## Computed refractive index, birefringence and static permittivity for crystals that contain iodine

We calculated the refractive index, birefringence and static permittivity of 15 crystals that contain iodine. The method was PBEsol. The calculations ran in the unnamed code.

| crystal | structure | long-wavelength refractive index | birefringence, extraordinary less ordinary index | static relative permittivity |
|---|---|---|---|---|
| K3I2Cl | P-3m1 | 1.676 | -0.013 | 6 |
| Na6CdI8 | Fm-3m | 1.911 | 0.000 | 7 |
| NaI | rock salt | 1.865 | 0.000 | 7 |
| Rb2IBrO6 | R3m | 1.823 | -0.144 | 8 |
| InI3O9 | P6_3 | 2.059 | -0.125 | 9 |
| RbIO3 | R3m | 1.980 | -0.155 | 9 |
| Ba2IClF2 | P4mm | 1.834 | -0.046 | 9 |
| Ba4I2BrClF4 | I4mm | 1.864 | -0.043 | 9 |
| Ba2IBrF2 | P4mm | 1.896 | -0.042 | 10 |
| AlI3O9 | P6_3 | 2.113 | -0.077 | 10 |
| AlGaI6O18 | P3 | 2.124 | -0.082 | 10 |
| GaI3O9 | P6_3 | 2.135 | -0.091 | 10 |
| LiI | rock salt | 2.084 | 0.000 | 14 |
| TlI | rock salt | 2.564 | 0.000 | 18 |
| NaLi3I4 | Pm-3m | 2.013 | 0.000 | 18 |

The refractive index and the static permittivity tend to rise together. There may be exceptions. Not every pair follows the trend. For Na6CdI8, the refractive index is 1.911 and the static permittivity is 7. For Ba2IClF2, they are 1.834 and 9. So Na6CdI8 has the higher refractive index but the lower static permittivity. InI3O9 (2.059) and LiI (2.084) are close in refractive index. In static permittivity they are far apart, at 9 and 14.

Not every crystal here has been made. These calculations cannot tell which ones can be. Some are known only from calculations.